Calculations with SevenNet-l3i5+D3(BJ) in SevenNet were performed for 7 crystals that contain oxygen, and the resulting Young's modulus, minimum optical phonon frequency and Debye temperature are collected in the table below.

| crystal | structure | Young's modulus (GPa) | min. optical phonon at Γ (cm⁻¹) | elastic Debye temperature (K) |
|---|---|---|---|---|
| MgSiO3 | R3c | 315.2 | 258.63 | 913 |
| NaLiAl2O4 | C2/m | 235.9 | 205.91 | 838 |
| Mg2TiGeO6 | R3 | 217.3 | 186.99 | 675 |
| Y3AlO6 | R3 | 170.8 | 154.91 | 511 |
| LaAgTeO | P3m1 | 28.5 | 49.18 | 144 |
| ZnSiO3 | Cm | 128.3 | 44.69 | 497 |
| MgCd4O5 | R3m | 53.6 | 30.19 | 243 |

- MgSiO3 is found to have the highest minimum optical phonon frequency in the table (258.63 cm⁻¹), while MgCd4O5 has the lowest (30.19 cm⁻¹).
- As a rule, the crystals with the higher minimum optical phonon frequency are also those with the higher Debye temperature.
- This does not hold for LaAgTeO and ZnSiO3. The minimum optical phonon frequency of LaAgTeO is higher (49.18 cm⁻¹ against 44.69 cm⁻¹), but its Debye temperature is lower (144 K against 497 K).